For 13 crystals that contain tellurium, we worked out the minimum direct gaps. The method was SCAN, and the program was VASP. The table shows the values. Before these calculations, the structures had been relaxed with a different method, PBEsol. The mean atomic mass follows from the formula alone. It is not a result of the calculations.

```
crystal           mean atomic mass (u)  minimum direct gap (eV)
Hg2Pb2Te3Se (Pm)                 159.7                      0.3
Cd5Te4Se (R3m)                   115.1                      0.7
K4TeO5 (P-1)                      36.4                      2.4
Te2Se7 (P1)                       89.8                      0.4
GeSnTe2 (R3m)                    111.6                      0.3
Li4TeO5 (P-1)                     23.5                      3.6
Cd4Te3Se (R3m)                   113.9                      0.7
CdTe (P6_422)                    120.0                      0.5
TeO2 (P4_32_12)                   53.2                      3.2
NaSbTeSe (R3m)                    87.8                      1.4
GePbTeSe (R3m)                   121.6                      0.6
Ga2CdTe4 (I-4)                   108.9                      1.4
LaYTe3 (P3m1)                    122.1                      1.3
```

Of the crystals in the table, 3 contain oxygen. On average, their minimum direct gap is 3.1 eV. For the remaining ones it is 0.8 eV. There is a trend in the table. Crystals with a higher mean atomic mass tend to have a smaller minimum direct gap. LaYTe3 and Te2Se7 go against this trend. The mean atomic mass of LaYTe3 is higher (122.1 u against 89.8 u). But its minimum direct gap is larger (1.3 eV against 0.4 eV). GePbTeSe and GeSnTe2 do not follow the trend either. The minimum direct gap of GePbTeSe (0.6 eV) is larger than the minimum direct gap of GeSnTe2 (0.3 eV). This is even though the mean atomic mass of GePbTeSe (121.6 u) is higher than that of GeSnTe2 (111.6 u).

Calculations of this kind do not tell us if each crystal can be made. Some of these crystals are only known on paper.